The table below lists the substitution energy, maximum atomic spin moment, gap between filled and empty levels and distance to the site's neighbours of 14 cobalt-doped crystals, calculated with r2SCAN+rVV10 in the unnamed code.

```
crystal  crystal structure                      defect  substitution energy (eV)  max. spin moment of an atom (μB)  gap between filled and empty levels (eV)  mean distance to neighbours (Å)
YCuO2                 R-3m  Co-doped, cell of 28 atoms                     0.263                               1.8                                     2.272                             1.80
ZnS                 P6_3mc  Co-doped, cell of 32 atoms                     1.099                               2.4                                     1.657                             2.29
NiO2             CdI2 type  Co-doped, cell of 54 atoms                    −0.396                               0.8                                     0.781                             1.86
GeSe                  Pnma  Co-doped, cell of 32 atoms                     0.780                               2.4                                     0.720                             2.36
SiN2                  Pa-3  Co-doped, cell of 48 atoms                     3.172                               0.8                                     0.583                             1.92
RuP2                  Pnnm  Co-doped, cell of 24 atoms                     0.830                               0.8                                     0.263                             2.30
ZnO               wurtzite  Co-doped, cell of 48 atoms                     1.191                               2.5                                     0.050                             1.97
HgTe           zinc blende  Co-doped, cell of 32 atoms                     0.431                               2.3                                     0.000                             2.58
GaP            zinc blende  Co-doped, cell of 54 atoms                     1.643                               1.8                                     0.000                             2.26
SiC                   P3m1  Co-doped, cell of 40 atoms                     3.932                               1.0                                     0.000                             1.92
MgGeAs2              I-42d  Co-doped, cell of 40 atoms                     1.751                               2.0                                     0.000                             2.31
SrTiO3              I4/mcm  Co-doped, cell of 40 atoms                     8.194                               3.3                                     0.000                             1.95
MoS2              P6_3/mmc  Co-doped, cell of 24 atoms                     3.972                               1.8                                     0.000                             2.35
GaInO3            P6_3/mmc  Co-doped, cell of 40 atoms                     3.072                               3.0                                     0.000                             1.94
```

On the whole, the substitution energy falls as the gap between filled and empty levels rises: where the gap between filled and empty levels is larger, the substitution energy is mostly lower. One exception is Co-doped SiN2, whose gap between filled and empty levels of 0.583 eV is larger than the 0.000 eV of Co-doped HgTe, whilst its substitution energy, 3.172 eV, is higher than 0.431 eV.

Each defect is neutral. Atoms added or removed are exchanged with the pure elements, and the energies are given on that basis.